Calculations with PBEsol, carried out in the unnamed plane-wave code, provide the distance to the site's neighbours, maximum atomic spin moment and change in volume per atom of the 7 point defects in crystals that contain boron listed below.

```
crystal     crystal structure                      defect  mean distance to neighbours (Å)  max. spin moment of an atom (μB)  change in volume (%)
FeNiB2                  I-4m2                      25% Cu                             2.23                               0.6                   0.8
CsBe2BO3F2                R32   P-doped, cell of 36 atoms                             1.83                               0.2                   4.2
ScB2                   P6/mmm  Mn-doped, cell of 24 atoms                             2.42                               0.8                  -4.1
Mg3BN3               P6_3/mmc                      25% Ge                             1.79                               0.2                   2.6
FeCo2NiB2                  Cm  Al-doped, cell of 36 atoms                             2.48                               1.9                   0.4
Fe2B                   I4/mcm   S-doped, cell of 24 atoms                             2.21                               1.8                   3.0
Fe2MoB4                  Immm   W-doped, cell of 35 atoms                             2.37                               0.7                   0.1
```

The data indicate that change in volume per atom and distance to the site's neighbours tend to move in opposite directions. A larger change in volume per atom is mostly accompanied by a smaller distance to the site's neighbours. One exception is P-doped CsBe2BO3F2, compared with Mg3BN3 with 25% Ge. Although the change in volume per atom of P-doped CsBe2BO3F2 is larger (4.2 % against 2.6 %), its distance to the site's neighbours (1.83 Å) is larger than that of Mg3BN3 with 25% Ge (1.79 Å). The change in volume per atom ranges from -4.1 % for Mn-doped ScB2 to 4.2 % for P-doped CsBe2BO3F2.